Calculated distance to the site's neighbours and change in volume per atom of point defects in crystals that contain indium

The table below lists the distance to the site's neighbours and change in volume per atom of 9 point defects in crystals that contain indium, all calculated with HSE06 in VASP.

```
crystal	crystal structure	defect	mean distance to neighbours (Å)	change in volume (%)
InCuTe2	I-42d	12.5% Bi	2.769	0.6
InSb	wurtzite	6.25% Cd	2.810	-0.7
InAgSe2	I-42d	Si-doped, cell of 40 atoms	2.318	-0.8
Ga2In3P5	I-4m2	10% Te	2.778	4.4
Sc2GaIn2N5	R3m	6.67% C	2.276	0.8
In2Ge2O7	C2/m	25% Si	1.637	-2.1
InHgPSe	R3m	25% Ga	2.447	-2.9
InAs	zinc blende	Au-doped, cell of 32 atoms	2.530	-1.0
InCuO2	R-3m	12.5% S	2.129	3.9
```

We find no clear relation between the distance to the site's neighbours and the change in volume per atom in this table.